### Crystals of space group P3m1: minimum optical phonon frequency, elastic constant C12 and elastic constant C33

Calculations with PET-OMat-S in UPET gave minimum optical phonon frequency, elastic constant C12 and elastic constant C33 for 16 crystals of space group P3m1, as tabulated below.

```json
[
  {"crystal": "CaBe2CS", "min. optical phonon at Γ (cm⁻¹)": 180.37, "C12 (GPa)": 45, "C33 (GPa)": 194.3},
  {"crystal": "VMoP2", "min. optical phonon at Γ (cm⁻¹)": 130.23, "C12 (GPa)": 88, "C33 (GPa)": 408.8},
  {"crystal": "TiNb2MoN4", "min. optical phonon at Γ (cm⁻¹)": 121.17, "C12 (GPa)": 159, "C33 (GPa)": 705.7},
  {"crystal": "Al2NiRh", "min. optical phonon at Γ (cm⁻¹)": 97.40, "C12 (GPa)": 90, "C33 (GPa)": 317.9},
  {"crystal": "VGaSiC", "min. optical phonon at Γ (cm⁻¹)": 90.10, "C12 (GPa)": 89, "C33 (GPa)": 216.5},
  {"crystal": "Ta2Mo4CN5", "min. optical phonon at Γ (cm⁻¹)": 76.86, "C12 (GPa)": 203, "C33 (GPa)": 711.7},
  {"crystal": "TiAl2W3C2", "min. optical phonon at Γ (cm⁻¹)": 58.15, "C12 (GPa)": 92, "C33 (GPa)": 304.8},
  {"crystal": "MnZn5O6", "min. optical phonon at Γ (cm⁻¹)": 47.11, "C12 (GPa)": 101, "C33 (GPa)": 190.6},
  {"crystal": "KNaGe7", "min. optical phonon at Γ (cm⁻¹)": 39.85, "C12 (GPa)": 31, "C33 (GPa)": 51.4},
  {"crystal": "AlIn5P6", "min. optical phonon at Γ (cm⁻¹)": 35.26, "C12 (GPa)": 40, "C33 (GPa)": 123.5},
  {"crystal": "In4SbP3", "min. optical phonon at Γ (cm⁻¹)": 31.76, "C12 (GPa)": 36, "C33 (GPa)": 99.4},
  {"crystal": "Ga2Cu3Ag", "min. optical phonon at Γ (cm⁻¹)": 21.20, "C12 (GPa)": 96, "C33 (GPa)": 157.6},
  {"crystal": "BeCd5Te4Se2", "min. optical phonon at Γ (cm⁻¹)": 20.91, "C12 (GPa)": 30, "C33 (GPa)": 75.8},
  {"crystal": "Cd2Hg2Te3Se", "min. optical phonon at Γ (cm⁻¹)": 20.20, "C12 (GPa)": 29, "C33 (GPa)": 61.0},
  {"crystal": "Zn4Hg4SeS7", "min. optical phonon at Γ (cm⁻¹)": 19.39, "C12 (GPa)": 41, "C33 (GPa)": 108.0},
  {"crystal": "Ge11Pb5", "min. optical phonon at Γ (cm⁻¹)": 18.09, "C12 (GPa)": 30, "C33 (GPa)": 84.4}
]
```

The table shows a tendency for minimum optical phonon frequency to be higher where elastic constant C33 is higher. Ta2Mo4CN5 and CaBe2CS run against this tendency. Ta2Mo4CN5 has the higher elastic constant C33, 711.7 GPa against 194.3 GPa, yet its minimum optical phonon frequency is lower: 76.86 cm⁻¹ against 180.37 cm⁻¹. At the top of the minimum optical phonon frequency range is CaBe2CS with 180.37 cm⁻¹. At the bottom is Ge11Pb5 with 18.09 cm⁻¹.

Whether each of these crystals can actually be made is not settled by calculations of this kind. Some of them exist only on paper.